Comparing density and volume per atom among crystals that contain tantalum

The table summarizes PBE results from VASP 6.6.1 for the density and volume per atom of 11 crystals that contain tantalum.

| crystal | structure | density (g/cm³) | volume per atom (Å³) |
|---|---|---|---|
| TaSi6 | Fm-3m | 3.7 | 22.3 |
| Sc4Ta | P-43m | 4.7 | 25.3 |
| TaSi6 | R-3m | 5.5 | 15.2 |
| TaSi | zinc blende | 7.2 | 24.0 |
| ZrTa2C2 | P4mm | 8.2 | 19.4 |
| Ta2Al3Sn | P-4m2 | 8.5 | 18.3 |
| Ta3S4Br | Pm-3m | 9.1 | 17.1 |
| TaWSi4 | P4/nmm | 9.3 | 14.2 |
| TaH4 | F-43m | 10.5 | 5.9 |
| Ta3B2N | P4/mmm | 12.1 | 13.3 |
| TaH | Cmmm | 13.4 | 11.3 |

Looking down the table, the crystals with a higher density mostly show a smaller volume per atom. ZrTa2C2 does not fit this tendency: its density is higher than that of TaSi6 (R-3m) (8.2 g/cm³ against 5.5 g/cm³), yet its volume per atom is larger (19.4 Å³ against 15.2 Å³). Comparing ZrTa2C2 with TaSi6 (R-3m), the first has the larger volume per atom and yet the higher density. This is entirely down to its heavier atoms, with a mean atomic mass of 95.4 u against 49.9 u, since density is mean atomic mass over volume per atom. The highest density in the table belongs to TaH (13.4 g/cm³), and the lowest to TaSi6 (Fm-3m) (3.7 g/cm³). The 4 crystals that contain silicon have a mean density of 6.4 g/cm³, compared with 9.5 g/cm³ for the rest. Because PBE usually overestimates volumes slightly, the densities it gives are usually slightly too low.